What follows is a table of 15 crystals that contain chlorine together with their bulk modulus and transverse speed of sound. The values are not measured but calculated, using PET-OMat-S as implemented in UPET. The mean atomic mass in the table is not a result of the calculations but follows directly from the chemical formula.

| crystal | structure | mean atomic mass (u) | bulk modulus (GPa) | transverse speed of sound (km/s) |
|---|---|---|---|---|
| NaLi3Cl4 | Pm-3m | 23.20 | 30 | 3.0 |
| Na3LiCl4 | Pm-3m | 27.21 | 23 | 2.7 |
| YClO | P4/nmm | 46.79 | 72 | 2.6 |
| Sr4H4BrCl3 | I4mm | 45.06 | 36 | 2.5 |
| Sr2PCl | R-3m | 60.42 | 30 | 2.3 |
| Na4MnNiCl8 | P2/m | 34.94 | 27 | 2.2 |
| K6MnCl8 | Fm-3m | 38.21 | 16 | 2.1 |
| CoNiPCl | P3m1 | 46.01 | 63 | 1.9 |
| CsSnCl3 | cubic perovskite | 71.59 | 22 | 1.7 |
| CuCl | zinc blende | 49.50 | 52 | 1.6 |
| Na3LiBrCl3 | R3m | 32.77 | 17 | 1.5 |
| Cs2PtCl6 | Fm-3m | 74.84 | 12 | 1.3 |
| GePbCl4 | R-3m | 70.27 | 40 | 1.2 |
| CsGeBr2Cl | Cm | 80.16 | 8 | 1.2 |
| Ag2Cl | CdI2 type | 83.73 | 52 | 1.2 |

Comparing the transverse speed of sound with the mean atomic mass, one finds that a higher transverse speed of sound goes with a lower mean atomic mass in most of the table. The tendency does not hold everywhere. Compared with Na3LiBrCl3, Sr2PCl has the higher transverse speed of sound (2.3 km/s against 1.5 km/s) but a mean atomic mass that is higher, 60.42 u against 32.77 u. Grouping the crystals shows a mean transverse speed of sound of 1.4 km/s for the 3 that contain caesium, set against 2.1 km/s for all the others.